**Values of energy above the bulk and mean nearest-neighbour distance for a set of sheets that contain titanium**

Here are 9 sheets that contain titanium with their energy above the bulk and mean nearest-neighbour distance, calculated with MACE-MPA-0+D3(BJ) using MACE 0.3.16.

```
crystal	form	energy above the bulk (J/m²)	mean nearest-neighbour distance (Å)
HfTiAs2Br2	2 layers	0.5	2.608
TiSn2Se2S4	2 layers	0.5	2.529
TiSn2S6	2 layers	0.5	2.500
ZrHf2TiS8	single layer	0.4	2.497
Ti2Sn3S10	2 layers	0.4	2.486
ZrHf2Ti2S10	2 layers	0.4	2.461
TiZnAs2S8	single layer	0.3	2.218
ZrTiN2Cl2	3 layers	0.3	2.213
TiZnCl2O2	2 layers	0.2	2.101
```

In terms of mean nearest-neighbour distance, the range runs from 2.101 Å for TiZnCl2O2 up to 2.608 Å for HfTiAs2Br2. On the whole, the energy above the bulk rises with the mean nearest-neighbour distance in this table.